For 9 crystals of space group Imma that contain oxygen we compute the lattice parameter a and density with PET-MAD-S 1.6 in UPET 0.3.1. The table gives the values. We compute the mean atomic mass from the formula rather than from the simulations.

| crystal | a (Å) | mean atomic mass (u) | density (g/cm³) |
|---|---|---|---|
| SnPbO2 | 5.50 | 89 | 7.414 |
| Ba2Ta2O7 | 7.65 | 68 | 7.622 |
| SrHfO3 | 5.79 | 63 | 7.634 |
| SrSnO3 | 5.72 | 51 | 6.366 |
| WMoO6 | 7.45 | 47 | 5.540 |
| Mg2PtO4 | 5.94 | 44 | 6.584 |
| SrTiO3 | 5.52 | 37 | 5.118 |
| Mg2SnO4 | 6.05 | 33 | 4.759 |
| Mg2ZrO4 | 6.06 | 29 | 4.085 |

The lattice parameter a spans from 5.50 Å for SnPbO2 to 7.65 Å for Ba2Ta2O7. For these crystals, knowing the mean atomic mass tells us little about the lattice parameter a. The mean lattice parameter a is 5.68 Å among the 3 crystals that contain strontium and 6.44 Å among the others.